### Volume per atom, formation energy and density of states near the Fermi level of crystals of space group Cmm2 that contain tungsten

Below are 8 crystals of space group Cmm2 that contain tungsten. For each one the table gives the volume per atom, formation energy and density of states near the Fermi level, as calculated with PBEsol in VASP 6.6.1.

```
crystal   volume per atom (Å³)  formation energy (eV/atom)  DOS within 0.2 eV of the Fermi level (states/eV per atom)
NbW2MoC4                10.532                     -0.1996                                                        0.4
TaWMo2                  15.939                     -0.0680                                                        0.4
TaW2Mo3                 15.809                     -0.0435                                                        0.5
Ta2W3Mo                 16.223                     -0.0435                                                        0.5
Ta5W3                   16.825                     -0.0347                                                        0.8
Nb5W3                   16.711                     -0.0330                                                        0.9
Ta2NbW3                 16.558                     -0.0289                                                        0.7
W3Mo5                   15.508                      0.0022                                                        0.6
```

The largest volume per atom in the table belongs to Ta5W3 (16.825 Å³). The smallest volume per atom belongs to NbW2MoC4 (10.532 Å³). On the whole, density of states near the Fermi level and volume per atom go together here: where the density of states near the Fermi level is higher, the volume per atom is usually larger too. Exceptions exist. Take W3Mo5: its density of states near the Fermi level, 0.6 states/eV per atom, is higher than that of TaWMo2, 0.4 states/eV per atom. Yet its volume per atom, 15.508 Å³, is smaller than that of TaWMo2, 15.939 Å³. Splitting the table, the 5 entries that contain tantalum come out at a mean volume per atom of 16.271 Å³, compared with 14.250 Å³ for the remainder.